## Crystals that contain indium: elastic constant C33, phonon-limited electron mobility at 300 K, elastic constant C13 and elastic constant C44

For 10 crystals that contain indium, the elastic constant C33, phonon-limited electron mobility at 300 K, elastic constant C13 and elastic constant C44 were obtained from r2SCAN calculations carried out with VASP, and the results are collected in the following table. Mobilities combine HSE06 bands (VASP) with GGA electron–phonon couplings (Quantum ESPRESSO).

```
crystal            C33 (GPa)  electron mobility at 300 K (cm²/(V s))  C13 (GPa)  C44 (GPa)
AlIn2As3 (P3m1)       124.32                                    6566         34      29.05
InCdPS (R3m)          113.69                                    1203         41      21.95
Al2InP3 (P3m1)        164.31                                     326         43      39.26
In3AsP2 (I-4m2)        93.14                                    6260         51      43.37
AlInAs2 (I-42d)        99.22                                    3646         51      48.01
AlIn2AsP2 (I-4m2)     101.53                                    2559         55      47.03
GaInP2 (P-4m2)        118.47                                    2502         58      56.62
InO (I4/mmm)          173.96                                     704         59      23.60
InSiCN (P3m1)         439.70                                     834         79      77.76
Sc3InN4 (P4/mmm)      356.65                                     374        123     155.24
```

As a rule, those crystals whose phonon-limited electron mobility at 300 K is higher have an elastic constant C33 that is lower. Not every crystal fits. AlIn2As3 has a higher phonon-limited electron mobility at 300 K than AlIn2AsP2 (6566 cm²/(V s) against 2559 cm²/(V s)), but a higher elastic constant C33 (124.32 GPa against 101.53 GPa).